The table below gives the density of states near the Fermi level and change in volume per atom of 10 yttrium-doped crystals, all calculated with PBE in VASP 6.6.1.

\begin{tabular}{lrrrr}
\hline
crystal & crystal structure & defect & DOS within 0.4 eV of the Fermi level (states/eV per atom) & change in volume (\%) \\
\hline
ZrNi2 & cubic Laves & Y-doped, cell of 24 atoms & 1.013 & 1.2 \\
HfIr3 & Cu3Au type & Y-doped, cell of 32 atoms & 0.755 & 0.8 \\
ZrMo2 & cubic Laves & Y-doped, cell of 24 atoms & 0.684 & 0.9 \\
BaTi2As2O & P4/mmm & Y-doped, cell of 24 atoms & 0.634 & -4.4 \\
LaCu5 & P6/mmm & Y-doped, cell of 36 atoms & 0.591 & -1.0 \\
SrAl4 & I4/mmm & Y-doped, cell of 25 atoms & 0.342 & -2.0 \\
LaC2 & I4/mmm & Y-doped, cell of 24 atoms & 0.335 & -2.3 \\
Ba2TiNbO6 & P4/mmm & Y-doped, cell of 30 atoms & 0.258 & -0.8 \\
SrIn2 & P6\_3/mmc & Y-doped, cell of 24 atoms & 0.258 & -1.9 \\
ZrTiC2 & R-3m & Y-doped, cell of 28 atoms & 0.186 & 1.5 \\
\hline
\end{tabular}

Y-doped ZrTiC2 has the largest change in volume per atom in the table, at 1.5 %, and Y-doped BaTi2As2O the smallest, at -4.4 %. As far as this table goes, knowing the change in volume per atom of a crystal tells you little about its density of states near the Fermi level. If you take the 3 crystals that contain zirconium, their mean change in volume per atom comes to 1.2 %, against -1.7 % for the remainder.